### Table of maximum atomic spin moment and defect formation energy for point defects in crystals that contain gold

This table holds calculated values of the maximum atomic spin moment and defect formation energy for 14 point defects in crystals that contain gold. The calculations were done in VASP at the PBE level.

| crystal | crystal structure | defect | max. spin moment of an atom (μB) | defect formation energy (eV) |
|---|---|---|---|---|
| Rb3AuO2 | R-3c | Rb vacancy, cell of 23 atoms | 0.08 | 1.3 |
| CrAuS2 | R-3m | Au vacancy, cell of 27 atoms | 2.83 | 0.6 |
| CsAuBr3 | I4/mmm | Au vacancy (4-fold site), cell of 29 atoms | 0.23 | 1.2 |
| MnAlAu2 | Heusler | Mn vacancy, cell of 31 atoms | 3.80 | 0.2 |
| Fe2Ni2CuAu | Pm | Cu-on-Ni antisite (next to 2 Au, 1 Cu, 3 Fe and 6 Ni), cell of 36 atoms | 2.68 | 0.2 |
| CrAuO2 | R-3m | Cr-on-Au antisite, cell of 28 atoms | 3.78 | -0.7 |
| KAuF4 | I4/mcm | K vacancy, cell of 23 atoms | 0.11 | 6.3 |
| KNa2AuO2 | Pnnm | K vacancy, cell of 23 atoms | 0.12 | 2.4 |
| AuAsO4 | C2/c | Au vacancy, cell of 35 atoms | 0.44 | 4.9 |
| Au2BrCl | I4_1md | Cl vacancy, −2.4% biaxial strain in the (001) plane, cell of 31 atoms | 0.12 | 1.9 |
| Na6CuAuO4 | Cmmm | Na vacancy (site 3 of 4), cell of 47 atoms | 0.12 | 2.3 |
| Ti6AgAu | Fm-3m | Ti vacancy, cell of 31 atoms | 0.57 | 1.8 |
| NiAu | R-3m | Ni-on-Au antisite, cell of 32 atoms | 0.55 | -0.4 |
| MnAu2 | I4/mmm | Au vacancy, cell of 26 atoms | 3.92 | 0.9 |

The Au vacancy in MnAu2 has the largest maximum atomic spin moment of the table, 3.92 μB. At the other end is the Rb vacancy in Rb3AuO2, with 0.08 μB. There is a general tendency for the defect formation energy to be lower in crystals whose maximum atomic spin moment is larger. Not every pair follows this. Although the Au vacancy in AuAsO4 has a larger maximum atomic spin moment than the Rb vacancy in Rb3AuO2 (0.44 μB against 0.08 μB), its defect formation energy is higher (4.9 eV against 1.3 eV). The defects are neutral, and their energies refer to atoms exchanged with the pure elements.